Below you'll find shear modulus and mean nearest-neighbour distance for 14 crystals that contain carbon. These are calculated values. I used UPET with PET-MAD-S 1.6.

```
crystal           shear modulus (GPa)  mean nearest-neighbour distance (Å)
Si5C7 (C2)                      193.3                                 1.75
Hf3C2N (C2/m)                   169.8                                 2.29
Ta2MoCN2 (Amm2)                 166.9                                 2.06
Zr3HfC2N2 (Cmmm)                158.4                                 2.31
Ta2WCN2 (Pm)                    155.1                                 2.08
ZrHf6TiC2N6 (Pm)                149.2                                 2.24
Zr2Hf2CN2 (P2)                  137.8                                 2.25
Hf6Al2CN (C2/m)                  91.2                                 2.37
TiGeC2 (P6_3mc)                  79.2                                 1.98
Sc3SnC (Pm-3m)                   75.3                                 2.45
TaNb4C5 (Amm2)                   73.5                                 2.26
Li3AgB4C4 (P2/m)                 65.0                                 1.87
RuWCN (Pmn2_1)                   60.0                                 2.06
SrTa2NbC6 (Cm)                   52.4                                 1.72
```

I looked for a relation between shear modulus and mean nearest-neighbour distance. In this table there isn't a clear one. The highest shear modulus in the table belongs to Si5C7 (193.3 GPa). The lowest belongs to SrTa2NbC6 (52.4 GPa). The 8 crystals that contain nitrogen have a mean shear modulus of 136.1 GPa. The others average 89.8 GPa.